## Table of electron affinity, ionisation energy and band gap for films with (11-20) faces that contain carbon

For 7 films with (11-20) faces that contain carbon, we calculated the electron affinity, ionisation energy and band gap with HSE06, using VASP, and gathered the results in the table. These calculations start from structures that had already been relaxed with another method, PBEsol.

```
crystal	crystal structure	film	electron affinity (eV)	ionisation energy (eV)	band gap (eV)
KCaCO3F(11-20)	P-6m2	12.7 Å	1.458	7.082	5.62
Ga2CS(11-20)	R3m	10.5 Å	3.627	5.495	1.87
SnC(11-20)	wurtzite	7.1 Å, H-capped	1.699	5.300	3.60
Al2CS(11-20)	R3m	3.4 Å	2.650	5.292	2.64
Al4C3(11-20)	R-3m	6.7 Å	3.025	5.252	2.23
TiSiC2(11-20)	R3m	9.5 Å	3.128	4.683	1.55
ZrSiC2(11-20)	R3m	8.2 Å	2.617	4.039	1.42
```

No crystal in the table exceeds the band gap of KCaCO3F(11-20), at 5.62 eV, and none falls below that of ZrSiC2(11-20), at 1.42 eV. Here ionisation energy and band gap go hand in hand. Where the ionisation energy is higher, the band gap is usually larger too. Ga2CS(11-20) and Al2CS(11-20) go against this trend. Ga2CS(11-20) has the higher ionisation energy (5.495 eV against 5.292 eV), yet its band gap is smaller, at 1.87 eV against 2.64 eV.